The following table summarizes calculated distance to the site's neighbours and change in volume per atom for 10 point defects in crystals that contain tellurium. The calculations employed MACE-MPA-0+D3(BJ) as implemented in MACE.

| crystal | crystal structure | defect | mean distance to neighbours (Å) | change in volume (%) |
|---|---|---|---|---|
| Bi2Te3 | R-3m | 7.14% Pb | 3.2141 | -0.050 |
| Zn6Te5Se | P3m1 | 20% Sb | 2.6468 | -0.610 |
| Sb4Te3Se3 | P1 | Bi-doped, cell of 30 atoms | 3.1035 | -0.492 |
| In6Te3Se2S | P3m1 | Ga-doped, cell of 48 atoms | 2.5670 | -0.803 |
| Sb2Te2S | R3m | 25% Bi, +1.2% biaxial strain in the (0001) plane | 3.1865 | -0.698 |
| Ga3InTe2Se2 | P3m1 | 16.7% Si | 2.5730 | -0.959 |
| GaTe | P-6m2 | Ge-doped, cell of 32 atoms | 2.6667 | 0.139 |
| Bi2Te2S | R-3m | As-doped, cell of 35 atoms | 2.9019 | -0.819 |
| Mo2TeSe2S | P3m1 | 8.33% V | 2.4414 | -0.018 |
| MgTe | I4/mmm | Ag-doped, +1.5% biaxial strain in the (001) plane, cell of 32 atoms | 2.9942 | -0.079 |

No consistent trend connects the distance to the site's neighbours with the change in volume per atom in the present data. The mean distance to the site's neighbours is 2.6663 Å for the 5 crystals that contain selenium and 2.9927 Å for all others.